Computed transverse speed of sound, formation energy and Young's modulus of crystals of space group Cm that contain phosphorus

For 9 crystals of space group Cm that contain phosphorus, transverse speed of sound, formation energy and Young's modulus were calculated with SevenNet-0 in SevenNet 0.13.0. The table sums up what came out.

| crystal | transverse speed of sound (km/s) | formation energy (eV/atom) | Young's modulus (GPa) |
|---|---|---|---|
| Al3SbAsP | 2.813 | -0.4168 | 74 |
| Al2In2BP5 | 2.854 | -0.2834 | 79 |
| In6Sb2AsP3 | 1.693 | -0.1511 | 39 |
| Al4As3P | 3.323 | -0.5334 | 95 |
| AlGa7SbP7 | 2.679 | -0.3916 | 77 |
| Ga3InSb2P2 | 1.928 | -0.2026 | 49 |
| Ga4InSb4P | 1.800 | -0.1503 | 45 |
| GaIn5As5P | 1.957 | -0.2436 | 52 |
| Al5InSbAs4P | 2.604 | -0.4098 | 70 |

In most cases a higher transverse speed of sound goes along with a higher Young's modulus. Compare Al3SbAsP with AlGa7SbP7: Al3SbAsP has the higher transverse speed of sound, 2.813 km/s against 2.679 km/s, and still its Young's modulus is lower, 74 GPa against 77 GPa. Taking the 5 crystals that contain aluminium as one group, their mean transverse speed of sound is 2.855 km/s, while the rest of the table averages 1.845 km/s. Of all the crystals listed, Al4As3P has the highest transverse speed of sound (3.323 km/s) and In6Sb2AsP3 the lowest (1.693 km/s).